# Calculated minimum direct gaps for crystals of space group Cmcm

The minimum direct gaps in this table come from PBE calculations in GPAW and cover 17 crystals of space group Cmcm. Before these calculations, the structures had been relaxed with PBEsol. The mean atomic mass needs no calculation and follows directly from each formula.

```
crystal    minimum direct gap (eV)  mean atomic mass (u)
CsYCdSe3                     2.200                    95
MgHf2O5                      4.991                    58
Pb2O3                        1.091                    92
Y3TaO7                       3.586                    51
CsCuO2                       1.264                    57
TlCl                         2.228                   120
Li4ZrO4                      4.752                    20
Na2Si2Se5                    2.580                    55
Sc2InN3                      1.371                    41
LiTaO3                       3.804                    47
MgZr2O5                      4.476                    36
Si                           0.566                    28
MgTi2O5                      2.903                    25
Na2CuP                       0.798                    35
MgSn2O5                      2.144                    43
Ta3N5                        1.467                    77
Ag2Se                        0.501                    98
```

The largest minimum direct gap in the table belongs to MgHf2O5 (4.991 eV), the smallest to Ag2Se (0.501 eV). Minimum direct gap does not follow mean atomic mass in any obvious way in these data. The mean atomic mass hardly separates MgHf2O5 (58 u) from CsCuO2 (57 u). The minimum direct gap does: 4.991 eV against 1.264 eV.